Calculated band gap, density of states near the Fermi level and mean nearest-neighbour distance of films that contain zinc

The table lists 12 films that contain zinc. For each, it gives the band gap, density of states near the Fermi level and mean nearest-neighbour distance. The values were calculated with PBEsol in GPAW.

```
crystal,crystal structure,film,band gap (eV),DOS within 0.2 eV of the Fermi level (states/eV per atom),mean nearest-neighbour distance (Å)
ZnAl4Ni(100),I422,12.1 Å,0.00,0.4,2.4460
ZnAl2(10-10),CdI2 type,12.1 Å,0.00,0.3,2.7032
SrZn2N2(110),P2/m,5.1 Å,0.00,0.1,2.0330
MnZnO2(11-20),P-6m2,3.6 Å,0.00,0.2,1.9567
MgZr2Hf2Zn(110),–,"9 Å, Mg at the surface",0.00,1.0,2.8455
Zr4Zn2CoPd(110),–,"10 Å, Co at the surface",0.00,1.2,2.7047
ZnGa3Au4(001),–,"13 Å, Zn at the surface",0.00,0.3,2.5799
Ti2ZnSi(110),Pmmm,6.7 Å,0.00,1.2,2.6725
Zr2Hf2ZnAg(110),–,"9 Å, Ag at the surface",0.00,1.1,2.8360
LiZn(110),CsCl type,4.3 Å,0.00,0.6,2.6265
Sc2ZnPt(110),Heusler,4.6 Å,0.00,1.1,2.6414
ZnAl4Pd(11-20),R-3m,4.2 Å,0.00,0.5,2.5174
```

The mean nearest-neighbour distance ranged from 1.9567 Å for MnZnO2(11-20) to 2.8455 Å for MgZr2Hf2Zn(110). A higher density of states near the Fermi level generally went with a larger mean nearest-neighbour distance. This was a tendency, not a strict rule. The tendency failed for Ti2ZnSi(110) and MgZr2Hf2Zn(110). Ti2ZnSi(110) had a higher density of states near the Fermi level (1.2 states/eV per atom against 1.0 states/eV per atom). But its mean nearest-neighbour distance of 2.6725 Å was smaller than the 2.8455 Å of MgZr2Hf2Zn(110). The same happened with LiZn(110) and ZnAl2(10-10). LiZn(110) had a higher density of states near the Fermi level (0.6 states/eV per atom for LiZn(110), 0.3 states/eV per atom for ZnAl2(10-10)). But its mean nearest-neighbour distance was smaller, at 2.6265 Å compared with 2.7032 Å.